We calculated the surface energy and mean nearest-neighbour distance of 21 films that contain aluminium. The method was PET-OMat-S, and the program was UPET 0.3.1. The results are in the table.

| crystal | crystal structure | film | surface energy (J/m²) | mean nearest-neighbour distance (Å) |
|---|---|---|---|---|
| InAlSb2(11-20) | R3m | 6.7 Å | 0.43 | 2.7320 |
| AlGaInP3(010) | Cm | 4.0 Å | 0.58 | 2.3511 |
| AlCu(11-20) | R-3m | 7.0 Å | 1.23 | 2.5478 |
| ScAlGaN3(010) | Imm2 | 4.4 Å | 0.87 | 2.0816 |
| AlRu(110) | CsCl type | 10.6 Å | 2.11 | 2.5861 |
| AlCoNiRu(110) | F-43m | 6.1 Å | 2.10 | 2.4667 |
| Cr2AlC(10-10) | P6_3/mmc | 12.2 Å | 2.66 | 2.1238 |
| AlAs(110) | zinc blende | 4.1 Å | 0.58 | 2.4169 |
| Al2Ni(010) | P2_1/m | 4.2 Å | 1.39 | 2.4899 |
| Al2CoAg(110) | P4/mmm | 4.0 Å | 1.40 | 2.5148 |
| TaAlCo2(110) | P4/mmm | 5.9 Å | 2.19 | 2.5143 |
| AlP(10-10) | wurtzite | 13.5 Å | 0.79 | 2.3467 |
| ZrAlNi(10-10) | P-62m | 5.9 Å | 1.95 | 2.5258 |
| Al4InAs2P3(010) | Cm | 4.0 Å | 0.58 | 2.3582 |
| Al4CuIr(100) | I422 | 6.1 Å | 1.41 | 2.4769 |
| Al4GaSb5(100) | Imm2 | 4.3 Å | 0.44 | 2.6414 |
| AlCo2Cu2(001) | I4/mmm | 14.6 Å | 1.61 | 2.4561 |
| Al2Ru(10-10) | CdI2 type | 14.8 Å | 1.52 | 2.5346 |
| Al2Ga2P3Cl3(100) | C2 | 15.4 Å | 0.39 | 2.3667 |
| MnAlGe(100) | P4/nmm | 7.7 Å | 1.33 | 2.5091 |
| Al3Ni(010) | Pnma | 11.1 Å | 1.44 | 2.4184 |

The surface energy ranged from 0.39 J/m² for Al2Ga2P3Cl3(100) to 2.66 J/m² for Cr2AlC(10-10). No clear pattern connected surface energy with mean nearest-neighbour distance among these crystals.